## Computed values of ionisation energy, minimum direct gap and electron affinity for films with (110) faces that contain chlorine

The table below contains 15 films with (110) faces that contain chlorine, together with their ionisation energy, minimum direct gap and electron affinity as calculated in VASP 6.6.1 with HSE06. All calculations use crystal structures that had previously been relaxed with PBEsol.

```
crystal            crystal structure                     film  ionisation energy (eV)  minimum direct gap (eV)  electron affinity (eV)
Cu2Ag3Cl5(110)                     –  10 Å, Cu at the surface                   6.869                     2.18                     4.7
Cs2WI2Cl4(110)                     –    7 Å, I at the surface                   4.813                     0.32                     4.5
Cs2WBr2Cl4(110)                    –   7 Å, Br at the surface                   4.816                     0.47                     4.4
Cs2Ga2Br3Cl3(110)               Fmm2                   15.0 Å                   5.897                     1.83                     4.2
AgCl(110)                          –  10 Å, Ag at the surface                   6.407                     2.49                     4.0
Cs2TiBr2Cl4(110)                Imm2                   18.0 Å                   6.896                     2.99                     4.0
Cu5Cl3F2(110)                      –    9 Å, F at the surface                   5.963                     2.76                     3.9
Cu5Br2Cl3(110)                     –   9 Å, Br at the surface                   6.235                     2.56                     3.7
CuCl(110)                zinc blende                    5.6 Å                   6.536                     3.21                     3.5
Cu5I2Cl3(110)                      –    9 Å, I at the surface                   5.434                     2.02                     3.4
Cs2WCl4F2(110)                     –    7 Å, F at the surface                   4.125                     0.83                     3.3
Mg3ClF5(110)                       –  10 Å, Cl at the surface                   7.372                     4.21                     3.2
PbCl2(110)                  fluorite                    7.3 Å                   7.147                     4.24                     3.0
NaLiCl2(110)                  P4/mmm                   13.4 Å                   7.683                     6.58                     1.1
CsCl(110)                  rock salt                   14.6 Å                   6.454                     5.43                     1.0
```

Crystals with a larger minimum direct gap tend to have a higher ionisation energy as well. One exception concerns Cu5Cl3F2(110) and Cu2Ag3Cl5(110). The minimum direct gap is larger for Cu5Cl3F2(110) (2.76 eV) than for Cu2Ag3Cl5(110) (2.18 eV), while the ionisation energy of Cu5Cl3F2(110), at 5.963 eV, is lower than that of Cu2Ag3Cl5(110), at 6.869 eV.